With LDA in FLEUR, the band gaps were calculated for 8 crystals of space group P-42m. The results are listed in the table. A separate method, PBEsol, was used earlier to relax the structures. No calculation gives the mean atomic mass. It is read from the formula.

| crystal | band gap (eV) | mean atomic mass (u) |
|---|---|---|
| ScAl2GaN4 | 2.991 | 28.1 |
| ScAlGa2N4 | 2.553 | 33.4 |
| YAl2GaN4 | 1.860 | 33.6 |
| Al2GaInN4 | 1.943 | 36.8 |
| ZrHf2TiO8 | 3.352 | 52.0 |
| Mg4Te2SeS | 1.623 | 57.9 |
| ZrHf3O8 | 4.265 | 62.9 |
| In2CdSe4 | 0.755 | 94.0 |

A clear link between band gap and mean atomic mass is not seen here. Of all entries, the band gap of ZrHf3O8 is largest (4.265 eV). That of In2CdSe4 is smallest (0.755 eV).